### Volume per atom and density of states near the Fermi level across crystals of space group C2/m that contain palladium

This table holds calculated values of volume per atom and density of states near the Fermi level for 8 crystals of space group C2/m that contain palladium. The calculations used PBE and were run in GPAW 26.7.0.

| crystal | volume per atom (Å³) | DOS within 0.2 eV of the Fermi level (states/eV per atom) |
|---|---|---|
| NiPdTe4 | 24.143 | 0.511 |
| BaZnPdAs2 | 22.746 | 0.463 |
| BaPd2As2 | 21.952 | 0.478 |
| Mg4ZnPd | 18.674 | 0.281 |
| Cu2Pd5 | 14.493 | 1.259 |
| Co3PdGe4 | 14.186 | 0.674 |
| Cu2PdPt | 13.950 | 0.480 |
| Cu5Pd | 12.717 | 0.307 |

No crystal in the table exceeds the volume per atom of NiPdTe4, and none falls below that of Cu5Pd. In these data, the density of states near the Fermi level does not follow the volume per atom in any clear way. Averaged over the 3 crystals that contain copper, the volume per atom is 13.720 Å³. The remaining crystals average 20.340 Å³.